Below are the formation energy and mean nearest-neighbour distance of 15 crystals that contain titanium. None of these numbers are measured. They come from MACE-MPA-0 calculations done in MACE.

```
crystal,structure,formation energy (eV/atom),mean nearest-neighbour distance (Å)
Ti3NbO8,Pmm2,-3.05,1.89
Zr2TiPb3O9,Amm2,-2.54,2.08
ZrTiPb2O6,Amm2,-2.52,2.03
HfTi3N4,Pmmm,-1.78,2.13
Hf2TiTaN4,P2/m,-1.59,2.20
Hf2TiNb3N6,P3m1,-1.40,2.19
HfTiS4,I-4m2,-1.28,2.44
Ti6AlSiC4,P-6m2,-0.84,2.22
HfTiSi2,Pmn2_1,-0.79,2.51
Ti2AlPt,P4/mmm,-0.61,2.75
TiZnPd2,P4/mmm,-0.58,2.71
Ti2SiGe,C2/m,-0.49,2.60
Ti3Ni,P6_3/mmc,-0.08,2.68
Ti2Ni,antifluorite,0.03,2.51
TiTa,R-3m,0.14,2.93
```

If you compare mean nearest-neighbour distances and formation energies, the crystals with the larger mean nearest-neighbour distances mostly also have the higher formation energies. An example that does not fit is Ti2AlPt against Ti2Ni: 2.75 Å against 2.51 Å in mean nearest-neighbour distance, but -0.61 eV/atom against 0.03 eV/atom in formation energy, so the formation energy of Ti2AlPt is lower. Of all the entries, TiTa comes out with the largest mean nearest-neighbour distance (2.93 Å) and Ti3NbO8 with the smallest (1.89 Å).